## Density and lattice parameter a of crystals of the CdI2 type that contain carbon

For 7 crystals of the CdI2 type that contain carbon, the density and lattice parameter a were calculated with PET-OMAD-S using UPET, and the results are collected in the table below. Note the mean atomic mass column: it comes straight from the formula rather than from the calculations.

| crystal | density (g/cm³) | a (Å) | mean atomic mass (u) |
|---|---|---|---|
| V2C | 5.970 | 2.8513 | 37.96 |
| Zr2C | 6.357 | 3.2955 | 64.82 |
| Nb2C | 7.918 | 3.1105 | 65.94 |
| Mo2C | 9.205 | 3.0314 | 67.97 |
| Hf2C | 12.630 | 3.2609 | 123.00 |
| Ta2C | 15.233 | 3.0988 | 124.64 |
| W2C | 17.008 | 3.0344 | 126.56 |

Of the crystals in the table, Zr2C has the largest lattice parameter a (3.2955 Å) and V2C the smallest lattice parameter a (2.8513 Å). Knowing the mean atomic mass of a crystal in this table tells us little about its lattice parameter a. The lattice parameter a does not change in one direction along the series V2C 2.8513 Å, Nb2C 3.1105 Å, Ta2C 3.0988 Å, even though only one element is replaced down its group.